In the following table, 12 crystals of space group F-43m that contain oxygen are compared by their maximum zone-centre phonon frequency without LO shift, lattice parameter a, Young's modulus and bulk modulus. These values come from calculations with SevenNet-l3i5 in SevenNet 0.13.0.

| crystal | max. phonon at Γ, no LO shift (cm⁻¹) | a (Å) | Young's modulus (GPa) | bulk modulus (GPa) |
|---|---|---|---|---|
| CsLiCrO4 | 893 | 8.30 | 24.6 | 26 |
| CsLiMoO4 | 905 | 8.57 | 29.5 | 32 |
| ZrSiO4 | 1033 | 8.33 | 54.0 | 103 |
| HfSiO4 | 1053 | 8.25 | 62.6 | 107 |
| MgZnIn4O8 | 559 | 9.06 | 147.6 | 137 |
| ZnIn4CdO8 | 591 | 9.20 | 133.3 | 137 |
| MgSc4ZnO8 | 588 | 8.81 | 175.3 | 141 |
| ZnGa4CdO8 | 702 | 8.61 | 153.8 | 164 |
| MgZnGa4O8 | 644 | 8.46 | 185.4 | 164 |
| ZnAl4CdO8 | 807 | 8.33 | 197.6 | 183 |
| MgAl4CdO8 | 810 | 8.34 | 197.9 | 183 |
| MgAl4CuO8 | 725 | 8.18 | 185.2 | 194 |

- Looking at the maximum zone-centre phonon frequency without LO shift, the two ends of the range are HfSiO4 with 1053 cm⁻¹ and MgZnIn4O8 with 559 cm⁻¹.
- In most cases, a crystal with a larger lattice parameter a has a lower maximum zone-centre phonon frequency without LO shift.
- CsLiMoO4 departs from this tendency: its lattice parameter a is larger than that of MgAl4CuO8 (8.57 Å against 8.18 Å), yet its maximum zone-centre phonon frequency without LO shift is higher (905 cm⁻¹ against 725 cm⁻¹).
- CsLiMoO4 and ZnGa4CdO8 are almost equal in lattice parameter a, at 8.57 Å and 8.61 Å, yet they differ clearly in maximum zone-centre phonon frequency without LO shift, which is 905 cm⁻¹ for CsLiMoO4 and 702 cm⁻¹ for ZnGa4CdO8.
- The series ZnAl4CdO8 807 cm⁻¹, ZnGa4CdO8 702 cm⁻¹, ZnIn4CdO8 591 cm⁻¹ changes only one element, which moves down a group of the periodic table. The maximum zone-centre phonon frequency without LO shift decreases at each step.
- If the table is split, the 6 crystals that contain zinc give a mean maximum zone-centre phonon frequency without LO shift of 648 cm⁻¹, and the remaining crystals give 903 cm⁻¹.